**Calculated densities for crystals of two elements**

The values of densities shown here for 11 crystals of two elements were obtained from calculations with PBE, run in the unnamed plane-wave code. The mean atomic mass depends only on the formula of a crystal and is therefore not part of the calculated results.

```
crystal   structure  density (g/cm³)  mean atomic mass (u)
SiC            Aea2              3.2                 20.05
BP4          P4/mmm              2.5                 26.94
Ru2C5         P-3m1              4.8                 37.46
Ca3Ge    Cu3Au type              2.8                 48.22
Ga2B         P6/mmm              5.7                 50.09
KMo2           Pnnm              6.0                 77.00
Sn2F           Immm              6.1                 85.47
Ba3B2         Pm-3m              3.9                 86.72
RuMo3         P-6m2             10.4                 97.23
BeTe6         P-42m              5.1                110.66
PbTe       P6_3/mmc              6.3                167.40
```

The highest density in the table belongs to RuMo3 (10.4 g/cm³), the lowest to BP4 (2.5 g/cm³). Crystals with a higher density tend to have a higher mean atomic mass as well, though not in every case. The comparison of Ga2B with Ba3B2 runs against the tendency: the density of Ga2B is higher (5.7 g/cm³ against 3.9 g/cm³), whereas its mean atomic mass is lower (50.09 u against 86.72 u). Density equals mean atomic mass over volume per atom. The atoms of Ba3B2 are heavier than those of Ga2B, but they also take up more room, 36.55 Å³ compared with 14.60 Å³, and this is what makes Ba3B2 the less dense crystal.